Listed here are 7 crystals of space group R3m that contain sulfur together with their lattice parameter a, net spin moment per atom and formation energy, which were obtained from rev-vdW-DF2 calculations in VASP. The column of mean atomic masses is derived from the formulas rather than computed.

| crystal | a (Å) | mean atomic mass (u) | net moment per atom (μB) | formation energy (eV/atom) |
|---|---|---|---|---|
| MnNiS2 | 3.65 | 44.44 | 0.58 | -0.5384 |
| MnSnS3 | 3.54 | 53.97 | 0.55 | -0.5496 |
| FeSnS3 | 3.53 | 54.15 | 0.25 | -0.4148 |
| FeAuSO | 2.86 | 75.22 | 0.50 | -0.4668 |
| CrPtTeS | 3.98 | 101.68 | 0.59 | -0.1256 |
| MnPtTeS | 3.97 | 102.42 | 0.79 | -0.1724 |
| MnBi2Te2S2 | 4.12 | 113.17 | 0.71 | -0.2918 |

At the upper end of the range of net spin moment per atom lies MnPtTeS with 0.79 μB, and at the lower end FeSnS3 with 0.25 μB. Moving to entries with a larger net spin moment per atom, one usually finds that the lattice parameter a is larger as well. Compared with FeSnS3, FeAuSO has a larger net spin moment per atom (0.50 μB vs. 0.25 μB) and still a smaller lattice parameter a (2.86 Å vs. 3.53 Å), contrary to the trend. Splitting the table into the 3 crystals that contain tellurium and the rest gives mean values of net spin moment per atom of 0.70 μB and 0.47 μB, respectively.